### Table of minimum optical phonon frequency, volume per atom and density for crystals that contain lanthanum

I have now computed minimum optical phonon frequency, volume per atom and density for 8 crystals that contain lanthanum with CHGNet 0.3.0, running the chgnet package, and the results are collected in the following table. The column of mean atomic mass is derived from the formula of each crystal rather than calculated.

```
crystal	min. optical phonon at Γ (cm⁻¹)	volume per atom (Å³)	density (g/cm³)	mean atomic mass (u)
NaLaTaRuO6 (F-43m)	-226.58	12.7	7.061	54
La2AlBiO6 (P4/mmm)	-315.56	14.5	6.963	61
La3Al2FeO9 (P-3m1)	-138.19	11.5	6.475	45
NaLaTiTaO6 (F-43m)	-175.02	12.5	6.447	49
LaScCdO4 (I4mm)	-197.68	14.6	5.846	51
LaScZnO4 (I4mm)	-227.38	12.9	5.756	45
LaMgScO4 (I4mm)	-230.35	12.6	5.126	39
LaB6 (Pm-3m)	82.87	10.3	4.709	29
```

Broadly, a crystal with a higher minimum optical phonon frequency has a smaller volume per atom in these results. I note an exception in LaScCdO4 compared with LaMgScO4: its minimum optical phonon frequency is higher (-197.68 cm⁻¹ versus -230.35 cm⁻¹), while its volume per atom is larger (14.6 Å³ versus 12.6 Å³). I find the highest minimum optical phonon frequency for LaB6, at 82.87 cm⁻¹, and the lowest minimum optical phonon frequency for La2AlBiO6, at -315.56 cm⁻¹.

A note on the phonon table: I give imaginary frequencies as negative values. Wherever one appears, the structure is not stable in the form shown. Some of these crystals exist only on paper, and calculations of this kind cannot show whether each of them can be made.